### Mean nearest-neighbour distance and minimum direct gap of crystals of space group I422

The table below contains 6 crystals of space group I422. For each of them it gives the mean nearest-neighbour distance and minimum direct gap, which were calculated with PBEsol using GPAW.

```
crystal    mean nearest-neighbour distance (Å)  minimum direct gap (eV)
SrCaO4                                    1.83                     3.07
BaAl2Te4                                  2.77                     1.64
KNaGa2Te4                                 2.84                     0.52
SrMgO4                                    1.80                     2.79
BaSrO4                                    1.89                     2.49
CsKH2F4                                   1.60                     6.50
```

There is a tendency, with some exceptions, for the mean nearest-neighbour distance to be smaller in crystals where the minimum direct gap is larger. Compare SrCaO4 with SrMgO4. Although SrCaO4 has the larger minimum direct gap (3.07 eV, against 2.79 eV for SrMgO4), its mean nearest-neighbour distance of 1.83 Å is larger than the 1.80 Å of SrMgO4.